**Calculated lattice parameter b and Young's modulus of crystals of space group Pm that contain sulfur**

In the table, 12 crystals of space group Pm that contain sulfur are given with their lattice parameter b and Young's modulus, which were obtained from PBE+D3(BJ) calculations in VASP.

```
crystal      b (Å)  Young's modulus (GPa)
In4Te2SeS   4.1404                     33
Sb4Te2Se3S  4.0805                     59
Sb4TeSe3S2  4.0179                     57
Ga4Te2SeS   3.9021                     43
Al4Te2SeS   3.8664                     40
Ga4Se3S     3.7283                     49
Al4Se3S     3.6871                     47
HfPtSe2S2   3.6489                     63
TiPtSe2S2   3.5375                     72
ZrTiS6      3.4948                     66
TaReS4      3.1838                    108
W2Mo2SeS7   3.1705                    110
```

The highest Young's modulus in the table is found for W2Mo2SeS7 (110 GPa), the lowest for In4Te2SeS (33 GPa). Young's modulus and lattice parameter b tend to run in opposite directions: where the Young's modulus is higher, the lattice parameter b is mostly smaller.

An exception is found for Sb4Te2Se3S and Al4Te2SeS: the Young's modulus of Sb4Te2Se3S is higher (59 GPa against 40 GPa), yet its lattice parameter b is larger (4.0805 Å against 3.8664 Å). The mean Young's modulus is 46 GPa for the 5 crystals that contain tellurium and 74 GPa for all others. No steady trend in Young's modulus is found down the group in the series Al4Te2SeS 40 GPa, Ga4Te2SeS 43 GPa, In4Te2SeS 33 GPa.